### Electron affinity, ionisation energy and surface energy of films with (100) faces that contain arsenic

The electron affinity, ionisation energy and surface energy given below for 11 films with (100) faces that contain arsenic come from calculations with PBE in VASP 6.6.1.

```
crystal           crystal structure   film  electron affinity (eV)  ionisation energy (eV)  surface energy (J/m²)
Tl2Ag2AsCl(100)              Pmn2_1  4.6 Å                   3.329                   4.564                   0.14
Al4GaAs5(100)                  Imm2  4.1 Å                   3.646                   5.546                   0.55
In3SbAs2(100)                  Imm2  4.5 Å                   3.690                   4.994                   0.32
Al2Ga3As5(100)                 Imm2  8.1 Å                   3.979                   5.121                   0.62
AlGa2As3(100)                  Imm2  8.1 Å                   3.986                   5.097                   0.61
Al3As2P(100)                  I-4m2  8.0 Å                   4.247                   5.438                   0.75
In5As4P(100)                  I-4m2  6.5 Å                   4.391                   4.940                   0.51
Ga3SbAs2(100)                 I-4m2  6.3 Å                   4.582                   4.710                   0.53
AlGaInAs3(100)                 Imm2  6.2 Å                   4.696                   4.988                   0.60
AlGa2SbAs2(100)                Imm2  6.3 Å                   4.717                   4.811                   0.58
Al2Ga3As3P2(100)               Imm2  6.0 Å                   4.886                   5.306                   0.73
```

The ionisation energy tends to follow the surface energy, being higher for most crystals whose surface energy is higher. A counterexample is Al2Ga3As5(100), whose surface energy (0.62 J/m²) is higher than that of Al4GaAs5(100) (0.55 J/m²) but whose ionisation energy (5.121 eV) is lower than the value for Al4GaAs5(100) (5.546 eV).

The mean surface energy is 0.63 J/m² among the 7 crystals that contain aluminium and 0.38 J/m² among those that do not. Of all the crystals listed, Al3As2P(100) has the highest surface energy (0.75 J/m²) and Tl2Ag2AsCl(100) the lowest (0.14 J/m²).